Table of calculated elastic constant C44 and formation energy: crystals of two elements

Using UPET 0.3.1 with PET-OMat-S+D3(BJ), we calculated the elastic constant C44 and formation energy of 11 crystals of two elements. The table summarizes the values.

| crystal | structure | C44 (GPa) | formation energy (eV/atom) |
|---|---|---|---|
| InSe | P-6m2 | 10.3 | -0.4895 |
| InSb | wurtzite | 13.7 | -0.0295 |
| Ga2Te5 | I4/m | 19.9 | -0.2187 |
| CdAs2 | I4_122 | 31.0 | 0.0093 |
| InAs | zinc blende | 34.7 | -0.1662 |
| GaP | R-3m | 41.2 | -0.2707 |
| Sc4C3 | R-3m | 53.3 | -0.3772 |
| Sn3N4 | I-43d | 70.8 | 0.1430 |
| BP | R-3m | 139.6 | -0.3718 |
| Ge3N4 | I-43d | 141.2 | -0.1663 |
| AlN | rock salt | 281.2 | -1.4508 |

The highest formation energy in the table belongs to Sn3N4 (0.1430 eV/atom), and the lowest belongs to AlN (-1.4508 eV/atom). Knowing the elastic constant C44 of a crystal in this table says little about its formation energy.